Table of density, volume per atom and band gap for crystals that contain lutetium

The following table contains calculated values: the density, volume per atom and band gap of 10 crystals that contain lutetium, obtained with LDA in VASP.

```
crystal     structure  density (g/cm³)  volume per atom (Å³)  band gap (eV)
LuB4           P4/mbm              7.7                 9.403            0.0
LuYAl2O6        I-42m              7.1                 9.645            3.7
LuYO3            R-3c              7.9                13.137            3.7
LuFeAsO        P4/nmm              9.7                13.798            0.0
CsLuNiO3         Imm2              8.3                13.822            0.0
LuAuGe         P6_3mc             13.0                18.965            0.0
Lu2YAlN        P4/mmm              8.2                19.340            0.0
Li2LuCl5         I4/m              3.6                21.271            4.7
LuIn3      Cu3Au type              9.7                22.324            0.0
LuSe      zinc blende              7.4                28.437            0.0
```

On the whole, the crystals with the higher density are those with the smaller band gap. Compare LuYO3 with LuSe. The density is higher for LuYO3 (7.9 g/cm³, against 7.4 g/cm³), while the band gap of LuYO3 is larger (3.7 eV, against 0.0 eV). The density is highest for LuAuGe, at 13.0 g/cm³, and lowest for Li2LuCl5, at 3.6 g/cm³.

As is usual for LDA, the calculated band gaps are expected to be smaller than measured values. Because volumes from LDA are usually slightly smaller than measured values, the densities derived from them are usually slightly too high.